**Crystals of space group P3m1: calculated Young's modulus and volume per atom**

Calculated values of Young's modulus and volume per atom are given below for 9 crystals of space group P3m1. All were obtained with r2SCAN in VASP 6.6.1.

```
crystal	Young's modulus (GPa)	volume per atom (Å³)
Al2GaSbP2	110.46	23.21
AlGa2SbAs2	102.20	24.82
GaAlN2	304.30	10.92
MgTiN2	125.91	10.90
Al2PN	173.04	14.94
Ga3SbP2	115.07	22.94
Al3AsP2	125.33	21.25
Al3BiSbAs	82.45	28.02
LaLuO3	95.11	14.41
```

The Young's modulus and the volume per atom tend to move in opposite directions, a higher Young's modulus usually being accompanied by a smaller volume per atom. One departure from this is found for Ga3SbP2 compared with LaLuO3. The Young's modulus is higher for Ga3SbP2 (115.07 GPa against 95.11 GPa), but the volume per atom is larger (22.94 Å³ against 14.41 Å³). The largest volume per atom in the table is found for Al3BiSbAs (28.02 Å³), the smallest for MgTiN2 (10.90 Å³).

Calculations of this kind do not show whether all of these crystals can be made, and some of them exist only on paper.